Table of minimum direct gaps for crystals that contain beryllium

For 10 crystals that contain beryllium I have put together the minimum direct gaps below. None of these numbers are measured. They come from HSE06@PBE calculations run in GPAW. The crystal structures themselves had been relaxed beforehand with a different method, LDA. The mean atomic mass column did not need any calculation, since it comes straight from the chemical formula.

```
crystal	structure	mean atomic mass (u)	minimum direct gap (eV)
MgBe2N2	P-3m1	14.07	6.86
CaBe3O8	R-3	16.26	4.67
MgBe2P2	P-3m1	20.86	3.59
MgBe2As2	P-3m1	38.43	3.26
CaBe2As2	P-3m1	41.59	2.25
BeGaAgS3	P-1	47.13	3.18
Zn3BeCd4O8	Pm	48.92	1.69
Zn3BeCd4S8	Pm	56.95	2.74
Zn3BeCd4Se8	Pm	80.41	1.96
Zn3BeCd4Te8	Pm	104.72	1.97
```

As a rough guide, the crystals whose mean atomic mass is higher are mostly the ones whose minimum direct gap is smaller. Compare Zn3BeCd4Te8 with Zn3BeCd4O8: the mean atomic mass is 104.72 u for Zn3BeCd4Te8 and 48.92 u for Zn3BeCd4O8, so Zn3BeCd4Te8 has the higher mean atomic mass. Even so, its minimum direct gap of 1.97 eV is larger than the 1.69 eV of Zn3BeCd4O8. Calculations of this sort don't establish that each crystal can be made, and some of them exist only on paper.